**Distance to the site's neighbours, density of states near the Fermi level and maximum atomic spin moment of point defects in crystals that contain palladium**

The table lists distance to the site's neighbours, density of states near the Fermi level and maximum atomic spin moment for 6 point defects in crystals that contain palladium. All values were calculated at the PBEsol level with GPAW.

```
crystal   crystal structure                      defect  mean distance to neighbours (Å)  DOS within 0.4 eV of the Fermi level (states/eV per atom)  max. spin moment of an atom (μB)
CoNiPd                P-3m1                      25% Zn                           2.5925                                                      1.199                             1.846
Ni3Pd            Cu3Au type                    16.7% Au                           2.6063                                                      1.473                             0.795
NiPd                   R-3m                      25% In                           2.6538                                                      1.228                             0.509
FePd                   R-3m                      25% Ni                           2.6229                                                      0.948                             2.776
FeCoNiPd               Pmmm                      25% Ag                           2.6391                                                      0.962                             2.865
LiPd2Sn             Heusler  Fe-doped, cell of 32 atoms                           2.6695                                                      0.430                             2.000
```

Density of states near the Fermi level ranges from 0.430 states/eV per atom for Fe-doped LiPd2Sn to 1.473 states/eV per atom for Ni3Pd with 16.7% Au. Maximum atomic spin moment and density of states near the Fermi level tend to move in opposite directions across the table. One exception: maximum atomic spin moment is 2.865 μB for FeCoNiPd with 25% Ag and 2.000 μB for Fe-doped LiPd2Sn, while density of states near the Fermi level is 0.962 states/eV per atom for FeCoNiPd with 25% Ag and 0.430 states/eV per atom for Fe-doped LiPd2Sn, so the density of states near the Fermi level of FeCoNiPd with 25% Ag is higher despite its larger maximum atomic spin moment.